Crystals that contain zirconium: density and mean nearest-neighbour distance

The following table covers 12 crystals that contain zirconium. Their density and mean nearest-neighbour distance are not measured values but results of MACE-MPA-0 calculations that I carried out with MACE 0.3.16.

```
crystal              density (g/cm³)  mean nearest-neighbour distance (Å)
ZrHf2Si3N8 (P1)                6.526                                1.804
Li2ZrSiO5 (P4/nmm)             3.496                                1.822
ZrHf2TiO8 (Amm2)               7.720                                2.001
Zr3TiO8 (Amm2)                 5.429                                2.014
Zr3HfO8 (Pm-3m)                7.104                                2.214
ZrTaPC (P4/mmm)                9.032                                2.436
Zr4AlCdC2 (P-6m2)              6.122                                2.506
ZrCo2Sn2 (I4/mmm)              8.130                                2.609
ZrHfSiGe (Pm)                  8.575                                2.624
MgZr2As3Cl (P4/mmm)            4.961                                2.673
ZrTiCu (I4mm)                  6.434                                2.740
Zr2HfSe6 (Immm)                6.624                                2.775
```

The density ranges from 3.496 g/cm³ for Li2ZrSiO5 to 9.032 g/cm³ for ZrTaPC. The density does not follow the mean nearest-neighbour distance in any evident way here. The mean nearest-neighbour distance does not separate ZrHf2TiO8 and Zr3TiO8 (2.001 Å against 2.014 Å), but the density does, at 7.720 g/cm³ and 5.429 g/cm³. Such calculations cannot establish that all of these crystals can be made. Some of them have only been described on paper.